Listed below are the defect formation energy and gap between filled and empty levels of 10 point defects in crystals that contain zinc. None of the values is taken from experiment: each was calculated with r2SCAN, with VASP used for the runs.

| crystal | crystal structure | defect | defect formation energy (eV) | gap between filled and empty levels (eV) |
|---|---|---|---|---|
| Ba2ZnMoO6 | Fm-3m | Zn-on-Mo antisite, cell of 40 atoms | 10.1 | 0.000 |
| Mg3Zn5O8 | Pm | O vacancy (site 3 of 8), cell of 31 atoms | 5.9 | 1.499 |
| Zn3BeS4 | R3m | Zn vacancy (site 2 of 3), cell of 31 atoms | 4.4 | 0.000 |
| ZnHg3Se2S2 | Pmm2 | Zn vacancy, cell of 31 atoms | 3.2 | 0.000 |
| ZnCd3S4 | Cm | S vacancy (site 1 of 4), cell of 31 atoms | 3.0 | 1.594 |
| ZnO | rock salt | O vacancy, cell of 31 atoms | 1.6 | 1.704 |
| MgZnO2 | R3m | O interstitial, cell of 29 atoms | 1.5 | 2.385 |
| ZnGaAgSe3 | Cm | Ga-on-Ag antisite, cell of 36 atoms | 0.9 | 0.908 |
| Zn2SeS | R3m | Se-on-S antisite (site 2 of 2), cell of 32 atoms | 0.3 | 2.023 |
| Mg2Zn3S5 | R3m | Mg-on-Zn antisite (site 3 of 3), cell of 30 atoms | -1.3 | 3.103 |

At one end of the range lies the Zn-on-Mo antisite in Ba2ZnMoO6, whose defect formation energy of 10.1 eV is the highest in the table. At the other end lies the Mg-on-Zn antisite in Mg2Zn3S5, with -1.3 eV. On the whole, a higher defect formation energy is accompanied by a smaller gap between filled and empty levels, though some exceptions occur. The trend does not hold for the O vacancy in Mg3Zn5O8 and the Zn vacancy in ZnHg3Se2S2: although the O vacancy in Mg3Zn5O8 has the higher defect formation energy of the two (5.9 eV against 3.2 eV), its gap between filled and empty levels of 1.499 eV is larger than the 0.000 eV of the Zn vacancy in ZnHg3Se2S2. The same is observed for the S vacancy in ZnCd3S4 relative to the Ga-on-Ag antisite in ZnGaAgSe3: with 3.0 eV against 0.9 eV, the defect formation energy of the S vacancy in ZnCd3S4 is higher, and yet its gap between filled and empty levels is larger, at 1.594 eV compared with 0.908 eV. If the crystals that contain oxygen are taken separately, 4 in number, their mean defect formation energy is found to be 4.8 eV, compared with 1.8 eV for the remainder. Each defect is neutral, and its energy is calculated for atoms exchanged with the pure elements.